This table holds calculated effective hole mass and band gap for 7 crystals of space group P2_1/m. The calculations used PBE+D3(BJ) and were run in GPAW 26.7.0. The mean atomic mass is fixed by the formula of each crystal, so it is not an output of the calculations.

```
crystal    hole mass (mₑ)  band gap (eV)  mean atomic mass (u)
V2O5                 2.67           1.45                 25.98
W2Se3S               0.81           0.82                106.11
GaIn3Se4             0.13           0.40                 91.26
ScSbTe2Se            0.36           0.62                100.18
W2TeSe3              0.98           0.68                122.03
Mo2SeS3              0.80           0.69                 61.18
Mo2Se3S              0.93           0.68                 76.81
```

- Of the crystals in the table, V2O5 has the largest band gap, at 1.45 eV, and GaIn3Se4 has the smallest band gap, at 0.40 eV.
- The effective hole mass and the band gap tend to move together in this set: crystals with a larger effective hole mass usually have a larger band gap.
- Against this trend, W2TeSe3 has a band gap of 0.68 eV, which is smaller than the 0.82 eV of W2Se3S, although its effective hole mass of 0.98 mₑ is larger than the 0.81 mₑ of W2Se3S.

The PBE+D3(BJ) band gaps given here are likely smaller than measured ones, which is the usual pattern.